The numbers below are calculated, not measured: minimum optical phonon frequency and Young's modulus for 8 crystals that contain selenium, obtained with PBE in CP2K.

```
crystal   structure  min. optical phonon at Γ (cm⁻¹)  Young's modulus (GPa)
OsSe2          Pnnm                              107                  229.9
AgSe3         Im-3m                               83                   77.4
Pb6SeS5        C2/m                               37                   76.3
Zn2SeS         P3m1                               61                   75.3
Pb3Se2S       P-3m1                               40                   72.1
Cd2PbSe3      P-3m1                               34                   67.2
ZnCdSe2         R3m                               62                   51.0
CdSnTeSe         C2                               33                   37.0
```

There is a general tendency for the Young's modulus to be higher when the minimum optical phonon frequency is higher, but it is a tendency, not a strict rule. Compare ZnCdSe2 with Pb6SeS5. Although ZnCdSe2 has the higher minimum optical phonon frequency, 62 cm⁻¹ against 37 cm⁻¹, its Young's modulus of 51.0 GPa is lower than that of Pb6SeS5, 76.3 GPa. In this set, OsSe2 has the highest Young's modulus, 229.9 GPa, and CdSnTeSe the lowest, 37.0 GPa.